Results for point defects in crystals that contain nickel: distance to the site's neighbours, substitution energy and change in volume per atom

We calculated the distance to the site's neighbours, substitution energy and change in volume per atom of 10 point defects in crystals that contain nickel. The calculations used PBEsol and were run in the unnamed plane-wave code.

| crystal | crystal structure | defect | mean distance to neighbours (Å) | substitution energy (eV) | change in volume (%) |
|---|---|---|---|---|---|
| NiPt3Si4 | Pm | Al-doped, cell of 32 atoms | 2.5167 | -0.6 | 0.3 |
| FeNiSb | R3m | Co-doped, cell of 24 atoms | 2.4769 | 0.1 | -0.1 |
| Al4NiPt3 | R3 | Li-doped, cell of 32 atoms | 2.6576 | 0.2 | 0.8 |
| Al4NiRu3 | Im-3m | Co-doped, cell of 32 atoms | 2.5293 | 0.4 | -0.1 |
| CaAl2Ni3 | P6/mmm | Sr-doped, cell of 36 atoms | 3.1808 | 0.5 | 0.9 |
| Fe2CoNi2 | I4/mmm | Ag-doped, cell of 25 atoms | 2.5632 | 1.1 | 2.6 |
| ThNi | Pnma | Mn-doped, cell of 32 atoms | 2.8601 | 1.1 | 0.0 |
| NiPdSiGe | Pm | Bi-doped, cell of 32 atoms | 2.7531 | 1.5 | 2.9 |
| Co2NiSi6 | P-3m1 | Sb-doped, cell of 36 atoms | 2.4172 | 1.8 | 2.4 |
| Co3NiSi4 | R3 | Au-doped, cell of 32 atoms | 2.6179 | 2.8 | 2.7 |

Of all crystals in the table, Au-doped Co3NiSi4 has the highest substitution energy and Al-doped NiPt3Si4 the lowest. The substitution energy and the change in volume per atom tend to rise together. A higher substitution energy usually comes with a larger change in volume per atom. Co-doped Al4NiRu3 and Al-doped NiPt3Si4 break the tendency. With 0.4 eV, Co-doped Al4NiRu3 has a higher substitution energy than Al-doped NiPt3Si4, which has -0.6 eV. Yet the change in volume per atom of Co-doped Al4NiRu3, -0.1 %, is smaller than that of Al-doped NiPt3Si4, 0.3 %. The 3 crystals that contain cobalt have a mean substitution energy of 1.9 eV. The others have a mean of 0.5 eV. The defects carry no charge. Their energies refer to the pure elements as the source and sink of atoms.